Ionisation energy, band gap and electron affinity for a set of films that contain sodium

The table lists the ionisation energy, band gap and electron affinity of 6 films that contain sodium. All values were calculated with revTPSS in VASP. Relaxation of the structures was done earlier, using PBEsol.

| crystal | crystal structure | film | ionisation energy (eV) | band gap (eV) | electron affinity (eV) |
|---|---|---|---|---|---|
| Na4HgP2(11-20) | R-3m | 7.5 Å | 3.473 | 0.680 | 2.8 |
| Na3Sb(10-11) | P6_3/mmc | 8.3 Å | 2.714 | 0.483 | 2.2 |
| NaClO3(001) | P2_1/m | 6.2 Å | 6.776 | 5.685 | 1.1 |
| Na2Ag5Br7(110) | – | 14 Å, Na at the surface | 4.455 | 1.447 | 3.0 |
| NaSi2N3(110) | Cmc2_1 | 14.3 Å | 4.408 | 3.294 | 1.1 |
| Na3AlP2(001) | Ibam | 9.0 Å | 3.955 | 1.232 | 2.7 |

There is a broad trend in the table. A larger band gap tends to go with a higher ionisation energy, though not in every case. Not every crystal fits. NaSi2N3(110) has the larger band gap (3.294 eV, against 1.447 eV for Na2Ag5Br7(110)) but the lower ionisation energy (4.408 eV, against 4.455 eV). Among these crystals, NaClO3(001) has the largest band gap (5.685 eV) and Na3Sb(10-11) the smallest band gap (0.483 eV).